In this example we consider 11 films with (001) faces that contain silicon. For each of them the minimum direct gap and ionisation energy were calculated at the HSE06@PBE level using GPAW 26.7.0, and the results are collected in the following table. Before these calculations were made, the structures were relaxed with PBEsol.

| crystal | crystal structure | film | minimum direct gap (eV) | ionisation energy (eV) |
|---|---|---|---|---|
| ZrSiO4(001) | I4_1/a | 7.8 Å | 6.38 | 8.72 |
| SiGeO4(001) | P2_1/c | 4.7 Å | 6.27 | 9.59 |
| Al2Si2O7(001) | C2/c | 4.4 Å | 5.57 | 7.67 |
| MgSiO3(001) | C2/c | 7.4 Å | 5.06 | 7.27 |
| ZnSiO3(001) | C2/m | 11.0 Å | 4.80 | 9.07 |
| SiO2(001) | C2/c | 13.7 Å | 3.95 | 8.07 |
| Si(001) | C2/m | 11.0 Å, H-capped | 2.02 | 5.38 |
| Zr3Si3Se4O8(001) | – | 8 Å, Se at the surface | 1.78 | 5.02 |
| SiGe7(001) | C2/m | 8.0 Å, H-capped | 1.78 | 4.83 |
| SiGe(001) | C2/c | 11.1 Å, H-capped | 1.74 | 5.13 |
| SrCaSi(001) | Pnma | 18.0 Å | 0.65 | 2.66 |

Broadly speaking, the ionisation energy increases with the minimum direct gap in this set, so that a larger minimum direct gap generally means a higher ionisation energy. The trend does not hold for Al2Si2O7(001) and ZnSiO3(001). Although the minimum direct gap of Al2Si2O7(001) is larger (5.57 eV compared with 4.80 eV), its ionisation energy of 7.67 eV is lower than the 9.07 eV of ZnSiO3(001). A further exception concerns MgSiO3(001) and SiO2(001): MgSiO3(001) has the larger minimum direct gap (5.06 eV against 3.95 eV), yet its ionisation energy is lower than that of SiO2(001) (7.27 eV against 8.07 eV). Among these crystals, the ionisation energy is highest for SiGeO4(001) and lowest for SrCaSi(001), with values of 9.59 eV and 2.66 eV respectively.